**Results for crystals of space group P-3m1: density of states near the Fermi level and net spin moment per atom**

The values below are density of states near the Fermi level and net spin moment per atom of 8 crystals of space group P-3m1, computed with PW91 as implemented in FLEUR. A prior relaxation with PBE provided the crystal structures for these calculations. The column for mean atomic mass is derived from the formula alone.

```
crystal   DOS within 0.2 eV of the Fermi level (states/eV per atom)  mean atomic mass (u)  net moment per atom (μB)
Ti2CrCN2                                                       0.30                    31                     0.397
Mn3Co2Ni                                                       0.72                    57                     2.185
Fe3Co2Ni                                                       1.24                    57                     2.068
FeCo2                                                          0.98                    58                     1.926
Co3Ni2Cu                                                       1.09                    60                     1.012
Co3Cu2                                                         1.32                    61                     1.007
Co2NiRu3                                                       1.36                    80                     0.545
FePt2                                                          0.79                   149                     1.213
```

In this table, mean atomic mass and net spin moment per atom show no clear relation. The net spin moment per atom ranges from 0.397 μB for Ti2CrCN2 to 2.185 μB for Mn3Co2Ni. A mean net spin moment per atom of 1.736 μB holds for the 3 crystals that contain iron, and a mean of 1.029 μB for all others.